We calculated the quasiparticle mass enhancement and maximum lasting d-shell moment of 15 crystals that contain manganese with PBEsol+DMFT, running the calculations in w2dynamics 1.1.5 on the bands of Quantum ESPRESSO 7.5. The table gathers the results. Before these calculations, the crystal structures had been relaxed with a different method, PBEsol. The calculations assume a paramagnet at 600 K. The mean atomic mass was not calculated in the usual sense. You can get it from the formula alone.

| crystal | structure | mean atomic mass (u) | mass enhancement | max. lasting moment of a d shell (μB) |
|---|---|---|---|---|
| MnIr | P4/mmm | 123.6 | 3.461 | 1.77 |
| Mn2FeNi | P2/m | 56.1 | 2.576 | 1.46 |
| LaMnPO | P4/nmm | 60.2 | 2.877 | 1.45 |
| Mn3Pt | Cu3Au type | 90.0 | 3.082 | 1.42 |
| Mn3Al | P6_3/mmc | 47.9 | 3.206 | 1.42 |
| Mn3As | Pm-3n | 59.9 | 2.882 | 1.35 |
| Mn8N | Fm-3m | 50.4 | 1.939 | 1.21 |
| Mn3B4 | Immm | 29.7 | 3.004 | 1.19 |
| MnB | Cmcm | 32.9 | 2.630 | 1.07 |
| Mn3Ge | Pm-3n | 59.4 | 2.300 | 1.04 |
| MnCrB2 | I-4m2 | 32.1 | 2.261 | 1.04 |
| Mn2SiGe | P2_1 | 52.6 | 2.042 | 0.86 |
| MnFeB | P4/nbm | 40.5 | 1.790 | 0.72 |
| Mn2B | I4/mcm | 40.2 | 1.461 | 0.35 |
| MnSi2 | P4/mmm | 37.0 | 1.243 | 0.23 |

There is a tendency here, though not a strict law. A larger maximum lasting d-shell moment generally goes with a larger quasiparticle mass enhancement. The trend breaks for Mn2FeNi and Mn3B4: Mn2FeNi has a larger maximum lasting d-shell moment (1.46 μB, against 1.19 μB for Mn3B4), but the quasiparticle mass enhancement of Mn2FeNi is smaller, at 2.576 against 3.004. Mn8N and Mn3B4 have nearly the same maximum lasting d-shell moment, 1.21 μB and 1.19 μB, but clearly different quasiparticle mass enhancement: 1.939 against 3.004.